Films that contain oxygen: mean nearest-neighbour distance, band gap and ionisation energy

The mean nearest-neighbour distance, band gap and ionisation energy of 8 films that contain oxygen were calculated with LDA in Quantum ESPRESSO and are gathered in the table that follows.

\begin{tabular}{lrrrrr}
\hline
crystal & crystal structure & film & mean nearest-neighbour distance (Å) & band gap (eV) & ionisation energy (eV) \\
\hline
RbScO2(11-20) & R-3m & 8.0 Å & 2.205 & 2.37 & 3.727 \\
Sr3Ca2O5(010) & C2/m & 3.5 Å & 2.191 & 2.12 & 3.728 \\
AlInCu2O4(010) & C2/m & 7.5 Å & 1.845 & 0.32 & 4.842 \\
Al2CO(11-20) & P-6m2 & 8.6 Å & 1.920 & 2.32 & 5.349 \\
MgSiO3(10-11) & R-3 & 3.9 Å & 1.728 & 2.90 & 5.562 \\
LiGaO2(11-20) & R-3m & 8.7 Å & 1.920 & 2.72 & 6.235 \\
WPbO4(001) & I4\_1/a & 5.8 Å & 1.921 & 2.53 & 6.280 \\
Al2O3(100) & C2/m & 22.7 Å & 1.778 & 4.42 & 7.026 \\
\hline
\end{tabular}

The highest ionisation energy in the set belongs to Al2O3(100) (7.026 eV), and the lowest belongs to RbScO2(11-20) (3.727 eV). Sorting the table by ionisation energy shows the band gap changing in the same direction in most cases, if not in all. Not every pair follows it, however. For AlInCu2O4(010) the ionisation energy is 4.842 eV and for RbScO2(11-20) it is 3.727 eV, so AlInCu2O4(010) has the higher ionisation energy, but its band gap of 0.32 eV is smaller than the 2.37 eV found for RbScO2(11-20). A similar exception holds for WPbO4(001) compared with MgSiO3(10-11): with 6.280 eV against 5.562 eV, WPbO4(001) has the higher ionisation energy, but its band gap is smaller, at 2.53 eV as opposed to 2.90 eV for MgSiO3(10-11).